**Band gap, electron affinity and ionisation energy of films with (110) faces**

Here are 10 films with (110) faces. We calculated their band gap, electron affinity and ionisation energy with MS2, using GPAW. Structures first, then these numbers. The structures were relaxed with PBEsol.

```json
[
  {"crystal": "GeS2(110)", "crystal structure": "I-42d", "film": "9.8 Å", "band gap (eV)": 2.4, "electron affinity (eV)": 4.5, "ionisation energy (eV)": 6.881},
  {"crystal": "GaP(110)", "crystal structure": "zinc blende", "film": "9.6 Å", "band gap (eV)": 1.2, "electron affinity (eV)": 4.4, "ionisation energy (eV)": 5.582},
  {"crystal": "GaAs(110)", "crystal structure": "zinc blende", "film": "10.0 Å", "band gap (eV)": 0.9, "electron affinity (eV)": 4.3, "ionisation energy (eV)": 5.113},
  {"crystal": "InAs(110)", "crystal structure": "–", "film": "9 Å, As at the surface", "band gap (eV)": 1.1, "electron affinity (eV)": 4.0, "ionisation energy (eV)": 5.052},
  {"crystal": "GeSn(110)", "crystal structure": "zinc blende", "film": "10.8 Å, H-capped", "band gap (eV)": 0.8, "electron affinity (eV)": 3.8, "ionisation energy (eV)": 4.607},
  {"crystal": "PbS(110)", "crystal structure": "rock salt", "film": "12.5 Å", "band gap (eV)": 1.1, "electron affinity (eV)": 3.5, "ionisation energy (eV)": 4.597},
  {"crystal": "LiAgCl2(110)", "crystal structure": "P4/mmm", "film": "13.3 Å", "band gap (eV)": 1.6, "electron affinity (eV)": 3.3, "ionisation energy (eV)": 4.851},
  {"crystal": "CsLi2Cl3(110)", "crystal structure": "Cmcm", "film": "14.6 Å", "band gap (eV)": 6.1, "electron affinity (eV)": 1.1, "ionisation energy (eV)": 7.188},
  {"crystal": "Cs2SiF6(110)", "crystal structure": "Fm-3m", "film": "6.3 Å", "band gap (eV)": 7.0, "electron affinity (eV)": 1.0, "ionisation energy (eV)": 8.050},
  {"crystal": "CsCl(110)", "crystal structure": "rock salt", "film": "12.2 Å", "band gap (eV)": 4.8, "electron affinity (eV)": 0.9, "ionisation energy (eV)": 5.679}
]
```

For the band gap, the two ends are Cs2SiF6(110) at 7.0 eV and GeSn(110) at 0.8 eV. Now compare the ionisation energy with the band gap. A higher ionisation energy mostly comes with a larger band gap. But look at GaAs(110) and LiAgCl2(110). GaAs(110) has the higher ionisation energy, 5.113 eV against 4.851 eV. Yet its band gap is smaller: 0.9 eV against 1.6 eV. GaP(110) and CsCl(110) have nearly equal ionisation energies, 5.582 eV and 5.679 eV. Their band gaps differ clearly, 1.2 eV and 4.8 eV. There are 3 crystals here that contain caesium. On average their band gap is 6.0 eV, against 1.3 eV for the remaining ones.